For 12 crystals of space group P4/mmm that contain tungsten, the densities of states near the Fermi level have been calculated with PBE, using CP2K 2026.2. The results are collected in the table below. Prior to these calculations, the crystal structures had been relaxed with PBEsol. The mean atomic mass listed in the table is not a result of the calculations but follows directly from the chemical formula.

<table>
<tr><th>crystal</th><th>DOS within 0.2 eV of the Fermi level (states/eV per atom)</th><th>mean atomic mass (u)</th></tr>
<tr><td>WSeO6</td><td>0.5</td><td>44.9</td></tr>
<tr><td>WSiGe</td><td>0.2</td><td>94.9</td></tr>
<tr><td>TiNi2W</td><td>0.9</td><td>87.3</td></tr>
<tr><td>K2ZrWSe6</td><td>0.5</td><td>82.7</td></tr>
<tr><td>MnCo2Ni2W5</td><td>1.2</td><td>120.9</td></tr>
<tr><td>K2ZrWS6</td><td>0.4</td><td>54.6</td></tr>
<tr><td>K2ZrWO6</td><td>0.1</td><td>44.9</td></tr>
<tr><td>PtIrW6</td><td>0.8</td><td>186.3</td></tr>
<tr><td>HfWO4</td><td>0.7</td><td>71.1</td></tr>
<tr><td>TiAl6W</td><td>0.3</td><td>49.2</td></tr>
<tr><td>K2WSnO6</td><td>0.1</td><td>47.7</td></tr>
<tr><td>PtRuW6</td><td>0.9</td><td>174.9</td></tr>
</table>

Crystals with a higher mean atomic mass tend to have a higher density of states near the Fermi level as well, although the relation is not strict. The comparison of WSiGe with WSeO6 runs against this tendency. Although the mean atomic mass of WSiGe is higher, at 94.9 u compared with 44.9 u, its density of states near the Fermi level of 0.2 states/eV per atom is lower than the 0.5 states/eV per atom of WSeO6. The 4 crystals that contain potassium have a mean density of states near the Fermi level of 0.3 states/eV per atom, compared with 0.7 states/eV per atom for the others. In the series K2ZrWO6 0.1 states/eV per atom, K2ZrWS6 0.4 states/eV per atom, K2ZrWSe6 0.5 states/eV per atom, only one element changes, moving down a single group of the periodic table, and the density of states near the Fermi level rises at each step.